The table lists the mean nearest-neighbour distance, Young's modulus and Poisson's ratio of 15 crystals that contain lead, calculated with PET-MAD-S 1.6 in UPET 0.3.1. The mean atomic mass in the table is not a result of the calculations but follows directly from the chemical formula.

```
crystal,structure,mean atomic mass (u),mean nearest-neighbour distance (Å),Young's modulus (GPa),Poisson's ratio
Si3Pb3N8,R-3m,58,1.922,286.3,0.2535
Si4GeSnPbC5,Pm,48,1.965,231.9,0.2316
Ca3PbF8,P4/mmm,40,2.393,96.4,0.3020
LaPb2PS6,C2/m,78,2.439,33.4,0.3933
Si2Ge4SnPb,Pm,84,2.477,77.6,0.2749
Si7Pb3,R3m,82,2.484,81.5,0.2822
Ge2Pb2TeSe3,Cm,116,2.728,26.0,0.3076
CdSn2Pb3S6,Pm,97,2.820,53.2,0.2921
Y3Ag3SiPb2,P-62m,115,2.865,105.9,0.2706
Cd5Pb3Te8,Cm,138,2.879,24.7,0.3389
Pb4CI4,I4/mmm,150,2.989,24.9,0.3771
Pb8Te7Se,C2/m,164,3.227,51.7,0.2803
SnPb3Te4,C2/m,156,3.233,52.2,0.2745
InPbI3,Cmcm,141,3.264,14.1,0.3667
TlPbI3,cubic perovskite,158,3.390,15.1,0.3537
```

The Poisson's ratio and the Young's modulus broadly move in opposite directions: where the Poisson's ratio is higher, the Young's modulus is mostly lower. The trend does not hold everywhere. Compared with SnPb3Te4, Ca3PbF8 has a higher Poisson's ratio (0.3020 against 0.2745), but its Young's modulus is higher (96.4 GPa against 52.2 GPa). The Young's modulus ranges from 14.1 GPa for InPbI3 to 286.3 GPa for Si3Pb3N8. The 5 crystals that contain silicon have a mean Young's modulus of 156.6 GPa, compared with 39.2 GPa for the others. Not all of these crystals have necessarily been made. Such calculations cannot tell which can be, and some exist only on paper.